Below are calculated net spin moments per atom for 13 crystals of space group P4/mmm. The calculations used PBE and ran in SIESTA. The structures themselves were not relaxed here. That was done before, with LDA. The mean atomic mass is not a calculated result. It follows directly from each formula. Keep in mind that a calculated crystal is not always a real one. These results do not show whether each can be made, and some exist only on paper.

| crystal | net moment per atom (μB) | mean atomic mass (u) |
|---|---|---|
| Sr2TiMnO6 | 0.300 | 37 |
| Sr2CrMoO6 | 0.194 | 42 |
| Sr2CrWO6 | 0.238 | 51 |
| Al2GaNi9 | 0.182 | 54 |
| AlCo6Mo | 0.118 | 60 |
| Ba2TaFeO6 | 0.393 | 61 |
| Fe4Co3Pd | 2.121 | 63 |
| Ba2TaRuO6 | 0.058 | 65 |
| HfGa3Ni12 | 0.003 | 68 |
| AlCo6W | 0.136 | 71 |
| CoPd6Si | 0.000 | 91 |
| CoPt6Si | 0.000 | 157 |
| CoAu6Si | 0.000 | 159 |

Crystals with a higher mean atomic mass mostly have a smaller net spin moment per atom. The rule is not strict, though. Not every crystal fits. Fe4Co3Pd has a higher mean atomic mass than Sr2CrMoO6, 63 u against 42 u. Yet its net spin moment per atom is larger, 2.121 μB against 0.194 μB. Ba2TaFeO6 breaks the pattern too when set beside Sr2CrWO6. It has the higher mean atomic mass of the two, 61 u against 51 u. Its net spin moment per atom of 0.393 μB is still larger than the 0.238 μB found for Sr2CrWO6.